We used UPET with PET-OMat-S to calculate the minimum optical phonon frequency and formation energy of 10 crystals of space group R3m, and the table summarizes what came out.

\begin{tabular}{lrr}
\hline
crystal & min. optical phonon at Γ (cm⁻¹) & formation energy (eV/atom) \\
\hline
Sc4GaN5 & 64.69 & -1.4010 \\
MnCdS2 & 48.33 & -0.5948 \\
In7AsP6 & 28.52 & -0.2284 \\
BaSrHf2Pd4Bi4 & 25.84 & -0.6037 \\
Nb4W3 & 22.31 & 0.3388 \\
ZrSi3Ge3C & -58.08 & 0.1949 \\
TiCuW2 & -62.73 & 0.3168 \\
Ni3PtSn4 & -78.99 & -0.1610 \\
CeB3C3 & -100.37 & -0.1410 \\
Si3Sn2C3 & -298.23 & 1.1063 \\
\hline
\end{tabular}

As a rule, though not in every case, the crystals with a higher minimum optical phonon frequency are those with a lower formation energy. Nb4W3 and Ni3PtSn4 go against this tendency: with a minimum optical phonon frequency of 22.31 cm⁻¹, Nb4W3 exceeds Ni3PtSn4 (−78.99 cm⁻¹) in this respect, yet its formation energy, 0.3388 eV/atom, is higher than that of Ni3PtSn4, −0.1610 eV/atom. TiCuW2 likewise breaks the pattern when set beside CeB3C3. With −62.73 cm⁻¹, its minimum optical phonon frequency is higher than the −100.37 cm⁻¹ of CeB3C3, but its formation energy (0.3168 eV/atom) is higher than that of CeB3C3 (−0.1410 eV/atom). The mean formation energy is 0.3867 eV/atom among the 3 crystals that contain carbon and −0.3333 eV/atom among those that do not. Negative values among the phonon frequencies in the table represent imaginary frequencies. Their presence means that this form of the structure is not stable.